This section reports the formation energies of 7 crystals that contain nitrogen. The values were calculated with VASP, using rVV10. The mean atomic mass in the table is not a calculated result but follows from the chemical formula.

| crystal | structure | mean atomic mass (u) | formation energy (eV/atom) |
|---|---|---|---|
| TaNbN2 | Imm2 | 75 | -1.1647 |
| ZrHfN2 | R3m | 74 | -1.5290 |
| Zr2TaNbN4 | Pmm2 | 64 | -1.4445 |
| Ga2PN | P3m1 | 46 | -0.2046 |
| BSbN2 | Cm | 40 | -0.0190 |
| B3SbN4 | Amm2 | 26 | -0.1251 |
| H2C4SN | P2_1/c | 12 | -0.0069 |

Of the crystals listed, H2C4SN has the highest formation energy, -0.0069 eV/atom, and ZrHfN2 has the lowest formation energy, -1.5290 eV/atom. When the crystals are compared in pairs, the one with the higher mean atomic mass usually has the lower formation energy. Compare TaNbN2 and ZrHfN2: the mean atomic mass is higher for TaNbN2 (75 u against 74 u), whereas the formation energy of TaNbN2 is higher (-1.1647 eV/atom against -1.5290 eV/atom). This does not follow the tendency.